# Table of band gaps for crystals that contain cadmium

The following table holds calculated values of the band gaps for 10 crystals that contain cadmium. The calculations were done with revTPSS in VASP. The calculations were done on structures that had previously been relaxed with r2SCAN. The mean atomic mass is listed for reference. It follows from the formula and is not a result of the calculations.

```
crystal     structure  band gap (eV)  mean atomic mass (u)
MgCd3O4         Pm-3m           0.00                    53
MgZn3Cd4O8         Pm           0.25                    50
Mg2Cd3Te5         R3m           1.37                   102
ZnCd3Se4           Pc           0.88                    90
MgCd3O4          Amm2           0.32                    53
MgCd2SnO4        P3m1           0.00                    54
Cd5Te4Se       I4/mmm           0.00                   115
CdSn3S4         Pm-3m           0.00                    75
Cd5Se2S3          R3m           0.86                    82
Mg3Cd2O5         Immm           1.36                    38
```

No clear relation between the band gap and the mean atomic mass can be seen in this table. The band gap is almost equal for Mg2Cd3Te5 (1.37 eV) and Mg3Cd2O5 (1.36 eV), whereas the mean atomic mass differs clearly, at 102 u against 38 u.